For 9 crystals of space group C2/m that contain carbon, densities of states near the Fermi level were calculated with r2SCAN, using the unnamed code. The results are tabulated below. Structures were relaxed beforehand with PBE. Atomic masses were taken from the formulas. They are not calculation output.

| crystal | mean atomic mass (u) | DOS within 0.2 eV of the Fermi level (states/eV per atom) |
|---|---|---|
| Ta4NbC5 | 87.7 | 0.316 |
| HfTiMo2C4 | 58.3 | 0.318 |
| Zr2NbMoC4 | 52.4 | 0.354 |
| TiVCr4C4 | 35.5 | 0.875 |
| HfTa2Mo2C5 | 79.2 | 0.278 |
| Nb2CN | 53.0 | 0.343 |
| Hf2TiWC4 | 79.6 | 0.292 |
| HfVCr4C4 | 48.5 | 0.664 |
| ZrVCr4C4 | 39.8 | 0.673 |

The table shows mean atomic mass falling as density of states near the Fermi level rises. Crystals with a higher density of states near the Fermi level mostly have a lower mean atomic mass. An exception: Ta4NbC5 has a higher density of states near the Fermi level than HfTa2Mo2C5 (0.316 states/eV per atom, 0.278 states/eV per atom), while its mean atomic mass of 87.7 u is higher than the 79.2 u of HfTa2Mo2C5.

Density of states near the Fermi level is highest for TiVCr4C4, at 0.875 states/eV per atom, and lowest for HfTa2Mo2C5, at 0.278 states/eV per atom. Density of states near the Fermi level drops steadily along the series TiVCr4C4 0.875 states/eV per atom, ZrVCr4C4 0.673 states/eV per atom, HfVCr4C4 0.664 states/eV per atom. With density of states near the Fermi level of 0.316 states/eV per atom and 0.318 states/eV per atom, Ta4NbC5 and HfTiMo2C4 are near twins in that respect. In mean atomic mass they differ: 87.7 u and 58.3 u.